# Calculated Young's modulus and elastic constant C12 of crystals of three elements

Listed below are 13 crystals of three elements with their Young's modulus and elastic constant C12. The values were calculated in UPET at the PET-MAD-S 1.6 level.

```
crystal,Young's modulus (GPa),C12 (GPa)
Zr2Nb3N5 (R-3m),250.39,145.2
VGaC2 (R3m),174.16,128.3
Mg4V2O9 (P-3c1),199.29,120.1
ZrCdN2 (P3m1),132.07,105.1
HfRhSi (P-62m),252.97,102.4
TiMoC (I-4m2),263.76,102.2
GeSn2N4 (I-42d),157.94,100.1
Ga2InN3 (I-4m2),221.04,56.8
CdHgS2 (P4/mmm),72.87,52.0
Mg4Al3In (R-3m),70.82,33.2
BaSrSn6 (Fm-3m),49.72,32.0
Li2HCl (R-3m),37.92,28.5
Na2HCl (R-3m),34.40,16.4
```

No crystal in the table had a Young's modulus above that of TiMoC, which was 263.76 GPa, or below that of Na2HCl, which was 34.40 GPa. Crystals with a higher Young's modulus mostly had a higher elastic constant C12 as well. One counterexample was TiMoC, whose Young's modulus of 263.76 GPa was higher than that of VGaC2, at 174.16 GPa. Its elastic constant C12, 102.2 GPa, was nevertheless lower than the 128.3 GPa found for VGaC2.